**Table of band gaps for crystals that contain fluorine**

The table lists 9 crystals that contain fluorine together with their band gaps, as calculated with PW91 in Quantum ESPRESSO. All geometries come from an earlier relaxation with PBE. The mean atomic mass is given by the formula of each crystal and is not an output of the calculations.

| crystal | structure | band gap (eV) | mean atomic mass (u) |
|---|---|---|---|
| BaBPF10 | P-62m | 7.4 | 28 |
| SrMgF4 | Cmc2_1 | 6.8 | 31 |
| PbBPF10 | P-62m | 5.9 | 34 |
| BaGeF6 | R-3m | 5.6 | 40 |
| Cs2IF | P4/mbm | 3.2 | 103 |
| Cs4HI2F | Cmmm | 2.9 | 101 |
| Li2BiSbF12 | P-1 | 2.9 | 36 |
| Li2BiAsF12 | P-1 | 2.8 | 33 |
| Li2BiPF12 | P-1 | 2.5 | 30 |

BaBPF10 comes out on top for band gap with 7.4 eV, while Li2BiPF12 sits at the bottom with 2.5 eV. Across these crystals, the band gap does not follow the mean atomic mass in any obvious direction.